## Crystals with the rock-salt structure that contain iodine: lattice parameter a, effective hole mass and heat capacity at 300 K

Here are 6 crystals with the rock-salt structure that contain iodine, each with its lattice parameter a, effective hole mass and heat capacity at 300 K. None of these numbers is measured. They come from PBEsol calculations that I ran in Quantum ESPRESSO.

| crystal | a (Å) | hole mass (mₑ) | isobaric heat capacity at 300 K (J/(K·mol of atoms)) |
|---|---|---|---|
| TlI | 6.87 | 0.3 | 26 |
| NaI | 6.41 | 0.7 | 26 |
| LiI | 5.90 | 0.8 | 26 |
| KI | 6.98 | 1.0 | 26 |
| RbI | 7.29 | 1.1 | 26 |
| CsI | 7.63 | 1.1 | 26 |

Here only one element changes, going down a group, and the effective hole mass shows no steady trend: LiI 0.8 mₑ, NaI 0.7 mₑ, KI 1.0 mₑ, RbI 1.1 mₑ, CsI 1.1 mₑ. I see a general tendency for the effective hole mass to be larger when the lattice parameter a is larger. It is a tendency, not a law. The tendency does not hold for TlI compared with LiI. Although the lattice parameter a of TlI is larger (6.87 Å against 5.90 Å), its effective hole mass, 0.3 mₑ, is smaller than the 0.8 mₑ of LiI.